**Band gap and electron affinity of films that contain germanium**

Each row gives one of 11 films that contain germanium. The columns hold the band gap and electron affinity, as calculated with PBEsol in the unnamed plane-wave code.

| crystal | crystal structure | film | band gap (eV) | electron affinity (eV) |
|---|---|---|---|---|
| Ga2GeTe(110) | I-42d | 16.8 Å | 0.50 | 4.059 |
| Ag2HgGeSe4(100) | I-42m | 8.8 Å | 0.53 | 5.062 |
| Si3Ge4C(11-20) | R3m | 3.7 Å | 0.60 | 4.320 |
| ZrGeO4(010) | Cmmm | 16.7 Å | 0.98 | 6.187 |
| SiGeSn2(11-20) | R3m | 6.4 Å, H-capped | 1.02 | 3.699 |
| Ge3Sn(10-10) | P-3m1 | 3.6 Å, H-capped | 1.09 | 3.621 |
| MgGeN2(11-20) | P3m1 | 6.4 Å | 1.11 | 3.966 |
| GeSn4Te2S3(010) | R3m | 4.2 Å | 1.12 | 3.704 |
| Ge2SnC3(010) | Imm2 | 20.0 Å, H-capped | 1.45 | 2.768 |
| ZnGeO3(100) | Pnma | 10.1 Å | 1.55 | 5.180 |
| Al2SiGeO7(010) | Cm | 7.8 Å | 2.89 | 4.524 |

In this set, the electron affinity does not follow the band gap in any clear way.